## Calculated gap between filled and empty levels and maximum atomic spin moment for point defects in crystals that contain aluminium

For each of 10 point defects in crystals that contain aluminium, the gap between filled and empty levels and maximum atomic spin moment were calculated with LDA, using SIESTA 5.4.2, and are entered in the table. Geometries: taken from a prior relaxation with r2SCAN.

```
crystal     crystal structure                                      defect  gap between filled and empty levels (eV)  max. spin moment of an atom (μB)
Sc2AlInO6                  R3                In vacancy, cell of 39 atoms                                     0.273                             0.522
Mg2AlAgTe4              I-42m                  Sb-doped, cell of 40 atoms                                     0.061                             0.419
YAlO3                     R32            Y interstitial, cell of 41 atoms                                     0.091                             0.304
AlPO4                  C222_1                  Pb-doped, cell of 24 atoms                                     0.223                             0.255
Sc3Al4GaN8                 Cm   N vacancy (site 4 of 8), cell of 31 atoms                                     0.074                             0.244
Al2O3                    C2/m                  Cd-doped, cell of 40 atoms                                     0.000                             0.228
AlGa5Sb6                 P3m1  Ga vacancy (site 1 of 5), cell of 35 atoms                                     0.000                             0.199
Ga3AlN4                 P-43m                  Pb-doped, cell of 32 atoms                                     0.000                             0.156
AlGaO3                    R32                                      25% Zn                                     0.000                             0.141
Al3As2P                 I-4m2                 P vacancy, cell of 29 atoms                                     0.000                             0.131
```

In crystals whose gap between filled and empty levels is larger, the maximum atomic spin moment is mostly larger. Pb-doped AlPO4 goes against this: its gap between filled and empty levels is larger than that of Sb-doped Mg2AlAgTe4 (0.223 eV against 0.061 eV), yet its maximum atomic spin moment of 0.255 μB is smaller than the 0.419 μB of Sb-doped Mg2AlAgTe4. Split by whether they contain oxygen: 5 crystals do, with a mean gap between filled and empty levels of 0.117 eV, and the rest average 0.027 eV.